### Mean nearest-neighbour distance, work function, density of states near the Fermi level and surface energy in films with (10-10) faces

Using PBE as implemented in VASP, the mean nearest-neighbour distance, work function, density of states near the Fermi level and surface energy were computed for 10 films with (10-10) faces. The table summarizes these values.

```
crystal	crystal structure	film	mean nearest-neighbour distance (Å)	work function (eV)	DOS within 0.2 eV of the Fermi level (states/eV per atom)	surface energy (J/m²)
YMgTl(10-10)	P-62m	13.1 Å	3.03	3.4	0.661	1.12
Mg5Ge(10-10)	R32	4.7 Å	2.93	3.7	0.546	0.69
MgAl(10-10)	R-3m	5.3 Å	2.83	3.9	0.434	0.71
YRe2(10-10)	P6_3/mmc	9.4 Å	2.73	3.1	0.640	1.98
Ir(10-10)	hcp	7.1 Å	2.65	5.4	1.438	2.24
FeTe(10-10)	NiAs type	7.1 Å	2.54	4.5	1.295	0.57
AlCu(10-10)	R-3m	6.4 Å	2.51	4.3	0.318	0.96
Ni2Ge(10-10)	P6_3/mmc	10.5 Å	2.38	4.8	0.703	1.53
CoNi2Si6(10-10)	P-3m1	9.9 Å	2.30	4.8	0.335	1.51
TaNbC2(10-10)	R-3m	3.7 Å	2.10	3.7	0.496	2.74
```

Among the crystals in the table, Ir(10-10) has the highest density of states near the Fermi level, at 1.438 states/eV per atom, and AlCu(10-10) the lowest, at 0.318 states/eV per atom. Knowing the density of states near the Fermi level of a crystal in this table does not allow a reliable guess at its mean nearest-neighbour distance.